Calculated change in volume per atom and distance to the site's neighbours of point defects in crystals that contain titanium

Using VASP with PBE+D3(BJ), I obtained change in volume per atom and distance to the site's neighbours for 13 point defects in crystals that contain titanium. These are listed in the table.

| crystal | crystal structure | defect | change in volume (%) | mean distance to neighbours (Å) |
|---|---|---|---|---|
| TiCl3 | P6_3/mcm | 25% Zr | 3.4 | 2.504 |
| TiSnTe4 | P3m1 | Sb-doped, cell of 24 atoms | 2.7 | 2.970 |
| TiMoSe2S2 | P-6m2 | Cl-doped, cell of 24 atoms | 1.1 | 2.528 |
| Ti2CO2 | I-4m2 | As-doped, cell of 25 atoms | 1.1 | 2.592 |
| TiMoSe4 | P-6m2 | I-doped, cell of 24 atoms | 1.1 | 2.733 |
| TiSn3Se5S3 | P3m1 | Sb-doped, cell of 36 atoms | 0.3 | 2.692 |
| HfTiSe3S | P3m1 | Cl-doped, cell of 24 atoms | 0.2 | 2.559 |
| TiSnTeS3 | P3m1 | 16.7% P, −0.5% biaxial strain in the (0001) plane | −0.1 | 2.655 |
| TiS3 | P2_1/m | 8.33% Cl, +0.75% biaxial strain in the (001) plane | −0.5 | 2.528 |
| TiNbSn2S8 | P3m1 | 12.5% As | −0.7 | 2.631 |
| ZrTiSe2S2 | P3m1 | 25% As, −3% biaxial strain in the (0001) plane | −0.9 | 2.785 |
| TiIN | Pmmn | Cl-doped, cell of 24 atoms | −1.4 | 2.485 |
| Hf2TiTe2Se4 | P3m1 | 25% Br | −1.6 | 2.760 |

I see no clear relation between the change in volume per atom and the distance to the site's neighbours in this table.